### Crystals of space group Fm-3m: volume per atom, elastic constant C12 and elastic constant C11

Calculations with MACE-MPA-0 in MACE 0.3.16 were performed for 7 crystals of space group Fm-3m, and the resulting volume per atom, elastic constant C12 and elastic constant C11 are collected in the table below.

\begin{tabular}{lrrr}
\hline
crystal & volume per atom (Å³) & C12 (GPa) & C11 (GPa) \\
\hline
MnCd2SiO6 & 10.20 & 146.7 & 215.1 \\
Ca2LiOsO6 & 11.64 & 76.9 & 137.5 \\
Pb2SbPO6 & 13.11 & 114.7 & 197.8 \\
Ba2ZrPbO6 & 15.91 & 79.7 & 230.0 \\
Li6MgCl8 & 18.67 & 22.5 & 50.1 \\
PaBa2LaO6 & 18.76 & 66.4 & 204.9 \\
Sr2MgReS6 & 22.41 & 39.5 & 91.9 \\
\hline
\end{tabular}

- In this set, the volume per atom is largest for Sr2MgReS6 and smallest for MnCd2SiO6, with values of 22.41 Å³ and 10.20 Å³.
- Crystals with a higher elastic constant C12 mostly have a smaller volume per atom.
- This does not hold for Pb2SbPO6 and Ca2LiOsO6. The elastic constant C12 of Pb2SbPO6 is higher (114.7 GPa against 76.9 GPa), but its volume per atom is larger (13.11 Å³ against 11.64 Å³).